For 15 crystals that contain indium I computed the mean nearest-neighbour distance and formation energy with PBEsol. The calculations were carried out in VASP, and the table summarizes the results. Unlike the other columns, the mean atomic mass is not a result of the calculations but is fixed by the formula.

```
crystal	mean atomic mass (u)	mean nearest-neighbour distance (Å)	formation energy (eV/atom)
KInSn2O6 (P4/mmm)	49	2.162	-1.4595
Al3InAs3N (Cm)	54	2.164	-0.4510
AlGa2InAsP3 (Imm2)	56	2.395	-0.3469
LiInCuAu (F-43m)	96	2.701	-0.2933
Ga5InSbAs2P3 (Pm)	69	2.409	-0.2661
HfInFeCo (F-43m)	102	2.656	-0.2397
Ga2In4As5P (C2)	84	2.522	-0.2204
AlIn2SbAs2 (P3m1)	88	2.584	-0.1713
AlInSbAs (Ima2)	85	2.577	-0.1639
AlIn3Sb2P2 (Fmm2)	85	2.538	-0.1342
Al2In6Sb7As (Cm)	104	2.683	-0.0963
Al2In3Sb4As (R3m)	96	2.693	-0.0873
AlGaIn3Sb5 (Cm)	105	2.710	-0.0833
InHg2 (I4/mmm)	172	3.149	-0.0253
InCu2Ag (P3m1)	87	2.590	0.1856
```

- At 3.149 Å, the mean nearest-neighbour distance of InHg2 is the largest in the table. The smallest mean nearest-neighbour distance, 2.162 Å, belongs to KInSn2O6.
- On the whole, the mean nearest-neighbour distance rises with the mean atomic mass: where the mean atomic mass is higher, the mean nearest-neighbour distance is mostly larger too.
- This does not hold for Al2In6Sb7As and LiInCuAu. Although Al2In6Sb7As has the higher mean atomic mass (104 u against 96 u), its mean nearest-neighbour distance (2.683 Å) is smaller than that of LiInCuAu (2.701 Å).